We report the volume per atom and density of 10 crystals that contain tellurium. Every value results from a calculation with rev-vdW-DF2 in Quantum ESPRESSO 7.5.

```
crystal       structure  volume per atom (Å³)  density (g/cm³)
TaWTe2Se2         P-6m2                  23.8            9.059
SnTe               R-3m                  33.6            6.080
PtWTe2Se2          P3m1                  24.2            9.050
Hf2PtSn2Te10       P3m1                  30.2            7.569
SnSb2Te2Se2         R3m                  29.8            6.175
Mo4Te3SeS4         P3m1                  20.9            6.444
IrTe6Br3           R-3c                  31.4            6.336
ZnSnTe2           P-6m2                  37.7            4.843
Ge2Bi4Te5Se3        R3m                  30.4            7.244
GaTe              P-6m2                  30.9            5.306
```

The density and the volume per atom run in opposite directions: where the density is higher, the volume per atom is usually smaller. Compared with Mo4Te3SeS4, PtWTe2Se2 has a higher density (9.050 g/cm³ against 6.444 g/cm³), yet a larger volume per atom (24.2 Å³ against 20.9 Å³), contrary to the trend. The higher density of PtWTe2Se2 compared with Mo4Te3SeS4, despite its larger volume per atom, follows from its heavier atoms: the mean atomic mass is 132.0 u for PtWTe2Se2 and 81.2 u for Mo4Te3SeS4. Density is mean atomic mass over volume per atom. The trend also fails for Ge2Bi4Te5Se3 relative to SnSb2Te2Se2. For Ge2Bi4Te5Se3 we obtain a density of 7.244 g/cm³ and a volume per atom of 30.4 Å³, and for SnSb2Te2Se2 the values are 6.175 g/cm³ and 29.8 Å³. Thus Ge2Bi4Te5Se3 has the higher density but the larger volume per atom. Ge2Bi4Te5Se3 takes up more volume per atom than SnSb2Te2Se2 yet has the higher density. The reason is the mean atomic mass, 132.6 u for Ge2Bi4Te5Se3 against 110.8 u for SnSb2Te2Se2, because density is this mass divided by the volume per atom. Such calculations cannot tell whether each crystal is accessible in practice. Some of the structures exist only on paper.